**Defect formation energy and maximum shift of a host atom for a set of point defects in crystals that contain aluminium**

Listed below are 17 point defects in crystals that contain aluminium with their defect formation energy and maximum shift of a host atom. The values were calculated in SevenNet 0.13.0 at the SevenNet-l3i5+D3(BJ) level.

<table>
<tr><th>crystal</th><th>crystal structure</th><th>defect</th><th>defect formation energy (eV)</th><th>max. shift of a host atom (Å)</th></tr>
<tr><td>AlH3</td><td>Pnnm</td><td>Al vacancy (site 1 of 2), cell of 47 atoms</td><td>2.5</td><td>3.4</td></tr>
<tr><td>GaAlN2</td><td>Cm</td><td>Al interstitial, cell of 37 atoms</td><td>6.1</td><td>1.3</td></tr>
<tr><td>Al2SbAs</td><td>P3m1</td><td>Sb vacancy, cell of 35 atoms</td><td>2.3</td><td>0.7</td></tr>
<tr><td>Al3SbAsP</td><td>Cm</td><td>Sb vacancy, cell of 35 atoms</td><td>2.7</td><td>0.7</td></tr>
<tr><td>InAlN2</td><td>I-42d</td><td>O interstitial, cell of 33 atoms</td><td>1.0</td><td>0.6</td></tr>
<tr><td>Zn3AlGaO6</td><td>R3m</td><td>O vacancy (site 6 of 6), cell of 32 atoms</td><td>4.9</td><td>0.6</td></tr>
<tr><td>Al4TeSe2S</td><td>P3m1</td><td>S vacancy, cell of 31 atoms</td><td>3.7</td><td>0.3</td></tr>
<tr><td>Al2Fe</td><td>I4/mmm</td><td>C interstitial, cell of 28 atoms</td><td>1.9</td><td>0.3</td></tr>
<tr><td>Al2Ga5InN8</td><td>I-4m2</td><td>Ga vacancy (site 1 of 2), cell of 31 atoms</td><td>7.6</td><td>0.2</td></tr>
<tr><td>AlGaB4N6</td><td>Pm</td><td>F interstitial, cell of 25 atoms</td><td>1.1</td><td>0.1</td></tr>
<tr><td>Al2O3</td><td>R-3</td><td>Al vacancy (site 1 of 3), cell of 39 atoms</td><td>12.0</td><td>0.1</td></tr>
<tr><td>AlF3</td><td>R-3c</td><td>F vacancy, cell of 31 atoms</td><td>6.7</td><td>0.1</td></tr>
<tr><td>Al2GaN3</td><td>Cm</td><td>N vacancy (site 2 of 6), cell of 35 atoms</td><td>6.8</td><td>0.1</td></tr>
<tr><td>Al2AsP</td><td>P-4m2</td><td>Al-on-As antisite, cell of 32 atoms</td><td>3.2</td><td>0.1</td></tr>
<tr><td>AlInAsP</td><td>Pmm2</td><td>Al interstitial, cell of 33 atoms</td><td>2.1</td><td>0.1</td></tr>
<tr><td>AlGaO3</td><td>R-3</td><td>Ga-on-Al antisite, cell of 40 atoms</td><td>3.1</td><td>0.1</td></tr>
<tr><td>AlCuO2</td><td>P6_3/mmc</td><td>Cu vacancy, cell of 31 atoms</td><td>1.1</td><td>0.0</td></tr>
</table>

Sorting the crystals by defect formation energy did not bring the maximum shifts of a host atom into any clear order. The defect formation energy ranged from 1.0 eV for the O interstitial in InAlN2 to 12.0 eV for the Al vacancy in Al2O3.